# Defect formation energy and gap between filled and empty levels for a set of point defects in crystals that contain titanium

The table below lists the defect formation energy and gap between filled and empty levels of 8 point defects in crystals that contain titanium, calculated with r2SCAN in the unnamed plane-wave code.

```
crystal,crystal structure,defect,defect formation energy (eV),gap between filled and empty levels (eV)
PbTiO3,P2_1/m,"O vacancy (1-fold site), cell of 29 atoms",5.022,1.11
BaTiAg2S4,I222,"Ba vacancy, cell of 31 atoms",6.508,0.00
Ba2TiPbO6,P4mm,"O vacancy (6-fold site), cell of 39 atoms",2.356,1.49
Zr2HfTiO8,C222,"O vacancy (next to 1 Ti and 2 Zr), cell of 35 atoms",6.213,0.74
ZrTi3O8,Pm,"Ti interstitial, cell of 25 atoms",0.334,0.25
TiPtSi,Pnma,"Ti-on-Pt antisite, cell of 24 atoms",1.441,0.00
TiPtGe,R3m,"Pt-on-Ge antisite, −0.5% biaxial strain in the (111) plane, cell of 24 atoms",2.337,0.00
Mg2TiGeO6,R3,"Ti-on-Mg antisite (site 2 of 2), cell of 40 atoms",0.960,0.00
```

On average, the gap between filled and empty levels is 0.72 eV for the 5 crystals that contain oxygen and 0.00 eV for the remaining ones. Comparing the gap between filled and empty levels with the defect formation energy, there is no clear relation between them for this set of crystals. All defects here are neutral. Their energies refer to atoms exchanged with the pure elements.